Calculated volume per atom and density for crystals of space group P4_2/mmc

The table lists 11 crystals of space group P4_2/mmc with their volume per atom and density. All values were calculated with LDA in VASP.

| crystal | volume per atom (Å³) | density (g/cm³) |
|---|---|---|
| MoH | 9.1 | 8.804 |
| SnS | 24.9 | 5.024 |
| KTlTeCl6 | 25.9 | 4.164 |
| LiZnN | 9.4 | 5.106 |
| PtSe | 21.0 | 10.858 |
| TiH | 9.4 | 4.307 |
| PdSe | 20.9 | 7.379 |
| CsKWF6 | 16.4 | 5.292 |
| PdS | 18.0 | 6.394 |
| PtS | 18.1 | 10.448 |
| NiSe | 17.7 | 6.465 |

Among these crystals, the density of PtSe is highest, namely 10.858 g/cm³. That of KTlTeCl6 is lowest, namely 4.164 g/cm³. Here the density does not follow the volume per atom in any clear way. Density is the mean atomic mass divided by the volume per atom. With mass in u and volume in Å³, the quotient is multiplied by 1.6605 to give g/cm³. Going down the group in the series NiSe 6.465 g/cm³, PdSe 7.379 g/cm³, PtSe 10.858 g/cm³, the density rises steadily.